Maximum atomic spin moment and maximum gap near the Fermi level of point defects in crystals that contain silicon

The following table gives the maximum atomic spin moment and maximum gap near the Fermi level for 11 point defects in crystals that contain silicon. Every entry is the result of an HSE06 calculation performed with VASP. I did not relax the structures with the method used for the properties but beforehand, with LDA.

\begin{tabular}{lrrrr}
\hline
crystal & crystal structure & defect & max. spin moment of an atom (μB) & max. gap near the Fermi level (eV) \\
\hline
La2Si3O9 & P6\_3/m & Ga-doped, cell of 28 atoms & 0.2 & 5.691 \\
Si3N4 & P31c & N vacancy (site 4 of 4), cell of 27 atoms & 0.1 & 3.585 \\
TiSiO4 & Cmmm & Si vacancy, cell of 23 atoms & 0.9 & 1.725 \\
Si2GeN4 & Pm & N vacancy (site 2 of 8), cell of 27 atoms & 0.2 & 1.658 \\
Ge2SiN4 & Pm & O-doped, cell of 28 atoms & 0.3 & 2.705 \\
Si3Ge3N8 & Pm & C-doped, cell of 28 atoms & 0.4 & 2.775 \\
Si5GeN8 & Pm & N vacancy (site 2 of 8), cell of 27 atoms & 0.2 & 1.495 \\
TiSi2O6 & C222 & 25\% Sb & 0.2 & 2.643 \\
Si3SnO8 & Cmmm & B-doped, cell of 24 atoms & 0.3 & 4.112 \\
Na4SiGeO6 & Cm & Na vacancy (site 2 of 4), cell of 23 atoms & 0.3 & 4.806 \\
Si9Ge3N16 & P1 & C-doped, cell of 28 atoms & 0.4 & 3.018 \\
\hline
\end{tabular}

- Of the crystals in the table, Ga-doped La2Si3O9 has the largest maximum gap near the Fermi level, 5.691 eV, and the N vacancy in Si5GeN8 the smallest, 1.495 eV.
- I can see no clear relation between maximum gap near the Fermi level and maximum atomic spin moment in this table.
- I have separated the 5 crystals that contain oxygen from the rest. Their mean maximum gap near the Fermi level is 3.795 eV, against 2.539 eV for the others.